**Calculated band gap and formation energy for crystals of space group Cc that contain phosphorus**

The following table covers 10 crystals of space group Cc that contain phosphorus. It shows their calculated band gap and formation energy, obtained with r2SCAN in VASP 6.6.1. The mean atomic mass follows from the formula alone. No calculation of the crystal is needed for it.

| crystal | band gap (eV) | mean atomic mass (u) | formation energy (eV/atom) |
|---|---|---|---|
| TaNb3P4 | 0.00 | 73 | -1.080 |
| Al3GaP4 | 1.92 | 34 | -0.689 |
| LiPSe2 | 1.12 | 49 | -0.600 |
| AlGa2P3 | 1.89 | 43 | -0.586 |
| Al3BP4 | 1.45 | 27 | -0.518 |
| AlIn2P3 | 1.89 | 58 | -0.486 |
| Ga2InAsP2 | 1.33 | 65 | -0.439 |
| In2CdSnAs3P | 0.00 | 90 | -0.272 |
| AgHgPS3 | 1.41 | 73 | -0.207 |
| CdPbAsP | 0.00 | 106 | -0.025 |

For the band gap, a mean of 1.79 eV holds for the 4 crystals that contain aluminium, and a mean of 0.64 eV for the others. On the whole, a higher mean atomic mass goes with a smaller band gap in this table. A few crystals may not follow this. AgHgPS3 and LiPSe2 go against this tendency. AgHgPS3 has the higher mean atomic mass of the two (73 u and 49 u), but its band gap of 1.41 eV is larger than that of LiPSe2, which is 1.12 eV.